Calculations with r2SCAN in GPAW 26.7.0 give the formation energies of the 12 crystals of space group Amm2 listed below. The column of mean atomic masses is derived from the formulas rather than computed. A calculated result does not mean that the crystal can be made. Some of these crystals are so far only on paper.

| crystal | formation energy (eV/atom) | mean atomic mass (u) |
|---|---|---|
| KScTi2O6 | −3.151 | 28 |
| Ti3VSi8 | −0.470 | 35 |
| K5PS4Cl2 | −1.489 | 35 |
| TiWO5 | −2.618 | 45 |
| Zr2TiTaSi8 | −0.526 | 53 |
| TiIrSi4 | −0.234 | 59 |
| Sc4Zr2VTe2 | −0.622 | 74 |
| Ta5NbC3N3 | −0.850 | 90 |
| Ga3InSb2As2 | −0.294 | 90 |
| ZrTiTa2Si2 | −0.240 | 93 |
| ZrTa5NiGe2 | −0.337 | 133 |
| Pb7C | 0.467 | 183 |

The mean atomic mass and the formation energy tend to rise together: a higher mean atomic mass usually comes with a higher formation energy. The tendency does not hold for Ta5NbC3N3 and Ti3VSi8. The mean atomic mass of Ta5NbC3N3 is higher (90 u against 35 u), but its formation energy is lower (−0.850 eV/atom against −0.470 eV/atom). Another exception: ZrTa5NiGe2 has a higher mean atomic mass than TiIrSi4 (133 u against 59 u), yet its formation energy is lower, −0.337 eV/atom compared with −0.234 eV/atom. Pb7C has the highest formation energy in the table, 0.467 eV/atom, and KScTi2O6 has the lowest, at −3.151 eV/atom.